**A table of mean nearest-neighbour distance, elastic constant C12 and elastic constant C44 for crystals that contain nickel**

Here, 8 crystals that contain nickel are listed with their mean nearest-neighbour distance, elastic constant C12 and elastic constant C44. Each value was computed with r2SCAN in GPAW.

```
crystal                mean nearest-neighbour distance (Å)  C12 (GPa)  C44 (GPa)
Li2NiH4 (I4/mmm)                                      1.69          4          6
ScNiBi (half-Heusler)                                 2.69         55         58
MnNi2Sb (Heusler)                                     2.61        147         78
LiNi2Sn (Heusler)                                     2.58        122         80
NiO (rock salt)                                       2.10        132         80
GaNi (CsCl type)                                      2.49        170         96
HfNiSi (half-Heusler)                                 2.49        102         98
Ni3Ru (Cu3Au type)                                    2.52        213        147
```

ScNiBi has a mean nearest-neighbour distance of 2.69 Å. This is the largest mean nearest-neighbour distance in the table. Li2NiH4 has the smallest mean nearest-neighbour distance, at 1.69 Å. In this table, the elastic constant C12 and the mean nearest-neighbour distance are not clearly related.